## Results for crystals that contain zinc: volume per atom, minimum direct gap and formation energy

The table below lists the volume per atom, minimum direct gap and formation energy of 11 crystals that contain zinc, as they were calculated with rev-vdW-DF2 in VASP 6.6.1.

| crystal | structure | volume per atom (Å³) | minimum direct gap (eV) | formation energy (eV/atom) |
|---|---|---|---|---|
| ZnGeSn2O4 | P4mm | 16.84 | 1.738 | -1.29 |
| Zn2GeTe3 | P3m1 | 31.69 | 0.967 | -0.19 |
| ZnPbSe2 | Cm | 27.85 | 0.988 | -0.43 |
| Zn2SnTeSe2 | P3m1 | 26.86 | 0.528 | -0.36 |
| Zn2GeO3 | P3m1 | 13.44 | 1.059 | -1.29 |
| ZnPbSe2 | P-6m2 | 31.12 | 0.224 | -0.37 |
| ZnHgSe2 | P-3m1 | 26.16 | 0.251 | -0.26 |
| ZnPbS2 | R3m | 26.24 | 1.577 | -0.59 |
| Zn3SnS4 | Pm | 24.11 | 2.141 | -0.65 |
| Zn2GeSe3 | P3m1 | 25.70 | 1.212 | -0.42 |
| Zn3H4O5 | P-3m1 | 8.58 | 1.753 | -1.24 |

Crystals with a larger minimum direct gap tended to have a lower formation energy. One exception was Zn2GeTe3: its minimum direct gap was larger than that of ZnPbSe2 (P-6m2) (0.967 eV against 0.224 eV), yet its formation energy, -0.19 eV/atom, was higher than the -0.37 eV/atom of ZnPbSe2 (P-6m2). Zn3SnS4 and Zn2GeO3 also ran against the tendency. Zn3SnS4 had the larger minimum direct gap, 2.141 eV against 1.059 eV, but its formation energy was higher, -0.65 eV/atom compared with -1.29 eV/atom.